Data memo: maximum zone-centre phonon frequency without LO shift, mean nearest-neighbour distance and minimum direct gap of crystals that contain gallium

The table lists the maximum zone-centre phonon frequency without LO shift, mean nearest-neighbour distance and minimum direct gap of 12 crystals that contain gallium, calculated with PBEsol in ABINIT 10.8.3. Unlike the other columns, the mean atomic mass is fixed by the formula alone.

```
crystal	structure	max. phonon at Γ, no LO shift (cm⁻¹)	mean nearest-neighbour distance (Å)	mean atomic mass (u)	minimum direct gap (eV)
GaAlSb2	I-42d	313.52	2.6531	85	0.73
Ga2SbP	P-4m2	323.16	2.4602	73	0.26
GaInAsP	P3m1	316.84	2.4727	73	0.25
GaAs	zinc blende	262.41	2.4515	72	0.41
Ga2AsP	P3m1	350.50	2.3840	61	0.83
YGaN2	P-4m2	601.85	2.0655	47	1.75
GaInO3	P6_3/mmc	651.29	1.9907	47	1.75
Al2GaAsP2	Cm	439.24	2.3766	43	1.57
Ca2TaGaO6	I4/m	849.52	2.0528	43	4.42
GaCuO2	R-3m	705.78	1.8818	41	1.63
NbGaO4	P2/c	808.06	1.9190	38	3.25
ScAlGa2N4	Cmmm	683.12	2.0795	33	0.52
```

The maximum zone-centre phonon frequency without LO shift ranges from 262.41 cm⁻¹ for GaAs to 849.52 cm⁻¹ for Ca2TaGaO6. As a rule, the mean nearest-neighbour distance is smaller for the crystals whose maximum zone-centre phonon frequency without LO shift is higher. GaInAsP departs from the tendency relative to GaAs: a higher maximum zone-centre phonon frequency without LO shift (316.84 cm⁻¹ against 262.41 cm⁻¹) with a larger mean nearest-neighbour distance (2.4727 Å against 2.4515 Å). Mean maximum zone-centre phonon frequency without LO shift: 753.66 cm⁻¹ for the 4 crystals that contain oxygen, 411.33 cm⁻¹ for the rest.